# A computational survey of formation energy, degree of spin polarisation near the Fermi level and density of states near the Fermi level in crystals that contain cobalt

Using SIESTA at the PBE level, I obtained the formation energy, degree of spin polarisation near the Fermi level and density of states near the Fermi level for 14 crystals that contain cobalt, as tabulated below. Unlike the other columns, the mean atomic mass requires no calculation and is derived from the formula alone.

| crystal | structure | formation energy (eV/atom) | degree of spin polarisation (%) | mean atomic mass (u) | DOS within 0.2 eV of the Fermi level (states/eV per atom) |
|---|---|---|---|---|---|
| FeCo3B4 | Pm | -0.3954 | 49 | 34 | 0.483 |
| MnFe3Co2 | Cmmm | 0.0019 | 29 | 57 | 0.731 |
| Fe3Co2Ni | Cmmm | -0.0382 | 70 | 57 | 0.991 |
| FeCo2Ni2 | I4/mmm | 0.0027 | 71 | 58 | 1.097 |
| Co3Ni2Cu2 | I4mm | 0.0383 | 66 | 60 | 1.003 |
| AlCoAg | R3m | 0.0669 | 49 | 65 | 0.731 |
| Co3Ni2Ru | P3m1 | 0.0788 | 45 | 66 | 1.141 |
| YZrFe2Co2 | Imm2 | -0.1987 | 47 | 68 | 0.876 |
| CoNi2Ru | F-43m | 0.2155 | 22 | 69 | 1.370 |
| Co2NiRu | Cmmm | 0.1361 | 34 | 69 | 1.448 |
| Fe5Co3Pt2 | R-3m | -0.0594 | 74 | 85 | 1.172 |
| MnCoNiPt | P4mm | -0.0320 | 17 | 92 | 1.494 |
| Co2NiPt3 | P-3m1 | 0.0408 | 79 | 127 | 1.527 |
| Ta2CoRu | P4/mmm | -0.2081 | 15 | 130 | 0.981 |

The mean atomic mass does not follow the degree of spin polarisation near the Fermi level in any clear way here. The mean degree of spin polarisation near the Fermi level is 29 % for the 4 crystals that contain ruthenium and 55 % for those that do not.